### Films with (110) faces compared by electron affinity and ionisation energy

The table below lists the electron affinity and ionisation energy of 11 films with (110) faces. I calculated all values with PW91 in Quantum ESPRESSO 7.5. The structures themselves come from an earlier relaxation with PBEsol.

```
crystal     crystal structure                    film  electron affinity (eV)  ionisation energy (eV)
SiGe(110)         zinc blende         7.8 Å, H-capped                    3.39                    4.65
LiCl(110)                   –  7 Å, Li at the surface                    1.74                    6.83
YScN2(110)             P4/mmm                   9.4 Å                    3.06                    3.14
GaN(110)          zinc blende                   9.5 Å                    4.21                    5.84
PbS(110)            rock salt                  12.5 Å                    3.50                    4.56
InAs(110)         zinc blende                  12.9 Å                    4.31                    4.87
TlBr(110)           rock salt                  18.6 Å                    2.99                    5.24
GaSb(110)         zinc blende                  10.8 Å                    4.05                    4.51
HfNF(110)        half-Heusler                  16.3 Å                    1.80                    4.97
HgS(110)          zinc blende                  10.4 Å                    5.03                    5.53
InP(110)          zinc blende                   8.3 Å                    3.96                    5.25
```

If I sort the table by ionisation energy, LiCl(110) comes out on top at 6.83 eV and YScN2(110) at the bottom at 3.14 eV. I looked for a link between the ionisation energy and the electron affinity in these crystals and did not find a clear one.